For each of 9 films that contain aluminium, the table gives the electron affinity, ionisation energy and minimum direct gap as calculated with HSE06+D3(BJ) in VASP. The geometries were taken from an earlier relaxation with PBEsol.

```
crystal            crystal structure    film  electron affinity (eV)  ionisation energy (eV)  minimum direct gap (eV)
AlTlAsP(11-20)                  P3m1  10.3 Å                   4.109                    5.26                    1.332
AlSb(110)                zinc blende   8.7 Å                   3.977                    5.30                    1.874
Ga3AlAs4(11-20)                 P3m1  10.0 Å                   3.695                    5.60                    2.173
AlGaSbP(11-20)                  P3m1   4.1 Å                   3.624                    5.89                    2.379
AlGa2InSb4(11-20)               P3m1   4.4 Å                   3.566                    5.55                    1.983
Al5Sb2P3(100)                  I-4m2   4.1 Å                   3.487                    5.41                    1.925
Al4C3(11-20)                    R-3m   6.7 Å                   3.022                    5.24                    2.505
AlGaPN(11-20)                   P3m1   3.5 Å                   2.750                    6.30                    3.551
AlN(10-10)                  wurtzite  10.8 Å                   2.641                    6.50                    3.948
```

Of the crystals listed, AlTlAsP(11-20) has the largest electron affinity (4.109 eV) and AlN(10-10) the smallest electron affinity (2.641 eV). Crystals with a larger electron affinity tend to have a smaller minimum direct gap. Compare Ga3AlAs4(11-20) with Al5Sb2P3(100): the electron affinity is 3.695 eV for Ga3AlAs4(11-20) and 3.487 eV for Al5Sb2P3(100), so larger for Ga3AlAs4(11-20), whereas the minimum direct gap of Ga3AlAs4(11-20), 2.173 eV, is larger than that of Al5Sb2P3(100), 1.925 eV.